A table of computed formation energy and Poisson's ratio for crystals that contain gallium

The table lists 18 crystals that contain gallium with their formation energy and Poisson's ratio. We calculated these values with MACE-MPA-0, using MACE.

| crystal | formation energy (eV/atom) | Poisson's ratio |
|---|---|---|
| Ga4Sb3As (P-43m) | -0.1928 | 0.2747 |
| AlGa2AsP2 (P3m1) | -0.4661 | 0.2895 |
| Al5GaAs3N3 (P3m1) | -0.6353 | 0.3461 |
| Ga2InBiO6 (P-3m1) | -1.7329 | 0.3276 |
| AlGa3PN3 (P3m1) | -0.5459 | 0.2664 |
| Ga2In2SbAs2P (Pmm2) | -0.2328 | 0.2943 |
| GaAuTe2 (R3m) | -0.2104 | 0.3724 |
| Sc2Al4GaInO12 (P1) | -2.9481 | 0.2910 |
| GaIn2Te3 (C2/m) | -0.2956 | 0.3019 |
| Ga12BiSb4AsP6 (Cm) | -0.2228 | 0.2892 |
| Ga2Ni3Sn2 (Cm) | -0.2535 | 0.3225 |
| Nd2AlGaO6 (R-3) | -3.0931 | 0.2840 |
| GdGa3O6 (Cm) | -2.3448 | 0.3534 |
| Sc2Ga3In3O12 (R3) | -2.2699 | 0.3175 |
| AlGa4N5 (C2/m) | -0.2618 | 0.2599 |
| AlGa4As4P (I-4m2) | -0.3909 | 0.2820 |
| Ga2FeTe4 (P-42m) | -0.2058 | 0.2767 |
| Ga12CoIr3 (Amm2) | -0.3462 | 0.3046 |

The formation energy spans from -3.0931 eV/atom for Nd2AlGaO6 to -0.1928 eV/atom for Ga4Sb3As. The formation energy and the Poisson's ratio show no clear relation in this table. Averaged over the 5 crystals that contain oxygen, the formation energy is -2.4778 eV/atom. The other crystals give a mean of -0.3277 eV/atom.